# Formation energy, volume per atom and net spin moment per atom of crystals of space group P-6

Calculated formation energy, volume per atom and net spin moment per atom of 13 crystals of space group P-6. Method PBE+U, program VASP. Mean atomic mass follows from the formula, not from the calculations.

| crystal | formation energy (eV/atom) | volume per atom (Å³) | net moment per atom (μB) | mean atomic mass (u) |
|---|---|---|---|---|
| Gd5Zn3Au9Si4 | -0.61 | 19.6 | 1.7 | 137 |
| Gd5Ni9As4P3 | -0.84 | 16.0 | 1.7 | 81 |
| BaCr6Cd2O12 | -2.21 | 11.3 | 0.9 | 41 |
| Gd2Fe12P7 | -0.70 | 12.2 | 0.7 | 57 |
| Eu2Co3Cu9As7 | -0.20 | 15.3 | 0.7 | 75 |
| Gd2Mn12As7 | -0.36 | 14.8 | 0.6 | 71 |
| Gd2Mn9Cr3As7 | -0.32 | 14.9 | 0.5 | 71 |
| Ba2Mn5Ge3O18 | -2.06 | 15.0 | 0.5 | 38 |
| Gd2Mn12As3P4 | -0.54 | 13.8 | 0.5 | 63 |
| EuScCu12As7 | -0.20 | 15.9 | 0.3 | 71 |
| Eu2Ni12P7 | -0.66 | 12.8 | 0.0 | 58 |
| BaCa2Co6O12 | -1.81 | 11.1 | 0.0 | 36 |
| SrCa2Fe6O12 | -2.16 | 11.3 | 0.0 | 33 |

Gd5Zn3Au9Si4 tops the table in volume per atom with 19.6 Å³, and BaCa2Co6O12 comes last with 11.1 Å³. Mostly, a crystal with a larger volume per atom also has a higher mean atomic mass. An exception is Ba2Mn5Ge3O18: its volume per atom is larger than that of Gd2Mn12As3P4 (15.0 Å³ against 13.8 Å³), yet its mean atomic mass is lower (38 u against 63 u). For the 4 crystals that contain oxygen, the mean volume per atom is 12.2 Å³, compared with 15.0 Å³ for the rest.